## Table of gap between filled and empty levels, outward shift of the neighbours and maximum shift of a host atom for oxygen vacancies

I ran PBEsol calculations in the unnamed plane-wave code on 7 oxygen vacancies to get their gap between filled and empty levels, outward shift of the neighbours and maximum shift of a host atom. The table gives the results.

| crystal | crystal structure | defect | gap between filled and empty levels (eV) | mean outward shift of neighbours (Å) | max. shift of a host atom (Å) |
|---|---|---|---|---|---|
| SiGeO4 | Cmmm | O vacancy (next to 2 Ge and 1 Si), −1.5% biaxial strain in the (001) plane, cell of 23 atoms | 2.2 | -0.091 | 0.18 |
| Sc2TiSiO7 | Cm | O vacancy (site 4 of 5), cell of 32 atoms | 1.1 | -0.011 | 0.22 |
| HfO2 | P4_2/nmc | O vacancy, cell of 47 atoms | 1.3 | -0.145 | 0.25 |
| Mg2ZnCdO4 | Pmm2 | O vacancy (site 2 of 4), cell of 31 atoms | 1.9 | -0.017 | 0.34 |
| ScZn3AlO6 | R3m | O vacancy (site 6 of 6), cell of 32 atoms | 0.9 | -0.066 | 0.41 |
| Ti2SiGeO8 | Immm | O vacancy (next to 1 Ge, 1 Si and 1 Ti), cell of 35 atoms | 0.9 | 0.010 | 0.65 |
| NaCu7O4 | C2/m | O vacancy (3-fold site), cell of 23 atoms | 0.9 | -0.184 | 0.68 |

On the whole, the gap between filled and empty levels is smaller where the maximum shift of a host atom is larger. The O vacancy in Mg2ZnCdO4 does not fit this: its maximum shift of a host atom is larger than that of the O vacancy in Sc2TiSiO7 (0.34 Å against 0.22 Å), yet its gap between filled and empty levels is larger (1.9 eV against 1.1 eV). Of all entries, the O vacancy in NaCu7O4 comes out with the largest maximum shift of a host atom (0.68 Å), while the O vacancy in SiGeO4 has the smallest (0.18 Å).